Defect formation energy and density of states near the Fermi level computed for point defects in crystals that contain cobalt

Below you will find 11 point defects in crystals that contain cobalt, each with its defect formation energy and density of states near the Fermi level as calculated in VASP with PBEsol.

| crystal | crystal structure | defect | defect formation energy (eV) | DOS within 0.4 eV of the Fermi level (states/eV per atom) |
|---|---|---|---|---|
| Al5Co2 | P6_3/mmc | Co vacancy (6-fold site), cell of 27 atoms | 1.7 | 0.29 |
| Al2CoIr | P4/mmm | Co vacancy, cell of 31 atoms | 1.1 | 0.30 |
| CoNiSi2 | Pmn2_1 | Si-on-Co antisite, −1.5% biaxial strain in the (100) plane, cell of 32 atoms | 2.2 | 0.31 |
| CoNi3Si4 | Pm | Co-on-Si antisite (site 1 of 4), cell of 32 atoms | 2.6 | 0.42 |
| La2CoCuO6 | R-3 | Co-on-Cu antisite, cell of 40 atoms | -1.0 | 0.58 |
| BeCo2Si | Heusler | Co-on-Be antisite, cell of 32 atoms | 1.9 | 0.60 |
| CaZrCo4Si4 | C2/m | Si vacancy (site 1 of 2), cell of 29 atoms | 3.9 | 0.67 |
| Fe2Co3Cu3 | P4mm | Co vacancy (next to 4 Co, 4 Cu and 4 Fe), cell of 31 atoms | 1.6 | 0.84 |
| MnFeCoNi5 | P4/mmm | Ni vacancy (next to 2 Co, 2 Fe, 2 Mn and 6 Ni), cell of 31 atoms | 2.1 | 0.97 |
| MnFeCo3Ni3 | R-3m | Fe-on-Co antisite, cell of 32 atoms | 0.2 | 1.17 |
| TaNbCo4 | F-43m | Nb vacancy, cell of 23 atoms | 2.7 | 1.43 |

Of the crystals in the table, the Si vacancy in CaZrCo4Si4 has the highest defect formation energy (3.9 eV) and the Co-on-Cu antisite in La2CoCuO6 the lowest defect formation energy (-1.0 eV). Knowing the defect formation energy of a crystal here tells you little about its density of states near the Fermi level. Among the 4 crystals that contain silicon, the defect formation energy averages 2.6 eV, while the other crystals average 1.2 eV. Each defect is neutral, and its energy is counted relative to the pure elements for any atoms added or removed.